The table lists the densities of states near the Fermi level of 9 crystals that contain nickel, calculated with PW91 in FLEUR. All crystal structures had been relaxed with another method, PBEsol, before these runs. The mean atomic mass follows from the formula alone and was not calculated.

| crystal | structure | mean atomic mass (u) | DOS within 0.2 eV of the Fermi level (states/eV per atom) |
|---|---|---|---|
| Ni2AuSn | Heusler | 108 | 0.52 |
| Ni2AuGe | Heusler | 97 | 0.59 |
| HfNiSi2Ge2 | C2 | 73 | 0.50 |
| HfNi2Si2 | I4/mmm | 70 | 0.52 |
| NdNi2Si2 | I4/mmm | 64 | 3.30 |
| Co3Ni3Cu2 | P-4m2 | 60 | 1.27 |
| FeNi | CsCl type | 57 | 1.53 |
| Ni6Si2Ge | P-6 | 53 | 0.31 |
| Al4CoNi2Cu | Pmmm | 43 | 0.46 |

In this table, mean atomic mass and density of states near the Fermi level show no clear relation.